### Calculated volume per atom and density for crystals that contain boron

The volume per atom and density of 13 crystals that contain boron were calculated with PBEsol, using the unnamed plane-wave code, and are given in the table. The mean atomic mass column comes from the formula, not from the calculations.

| crystal | structure | volume per atom (Å³) | mean atomic mass (u) | density (g/cm³) |
|---|---|---|---|---|
| BiB | zinc blende | 20.3 | 109.9 | 9.0 |
| WB2 | P6_3/mmc | 9.1 | 68.5 | 12.6 |
| Nb2BS | P6_3/mmc | 13.8 | 57.2 | 6.9 |
| ZrB | zinc blende | 18.0 | 51.0 | 4.7 |
| AgB2 | P6/mmm | 10.3 | 43.2 | 7.0 |
| BAs | I-4m2 | 13.6 | 42.9 | 5.2 |
| YB2 | P6/mmm | 11.8 | 36.8 | 5.2 |
| Ca2BBrN2 | R-3m | 18.1 | 33.1 | 3.0 |
| AlCr3B4 | Pmmm | 8.5 | 28.3 | 5.5 |
| FeB4 | Pnnm | 7.0 | 19.8 | 4.7 |
| CaB6 | Pm-3m | 10.0 | 15.0 | 2.5 |
| BH8C2N | P-1 | 8.6 | 4.7 | 0.9 |
| BH12C3N | R3m | 8.2 | 4.3 | 0.9 |

A higher density generally goes with a higher mean atomic mass here, though not in every case. Compare AlCr3B4 and ZrB. AlCr3B4 has a higher density (5.5 g/cm³ vs 4.7 g/cm³), but its mean atomic mass is lower: 28.3 u vs 51.0 u. ZrB is less dense than AlCr3B4 despite its heavier atoms. They take up more room: 18.0 Å³ per atom against 8.5 Å³. Density averages 1.6 g/cm³ over the 3 crystals that contain nitrogen and 6.3 g/cm³ over the remaining ones.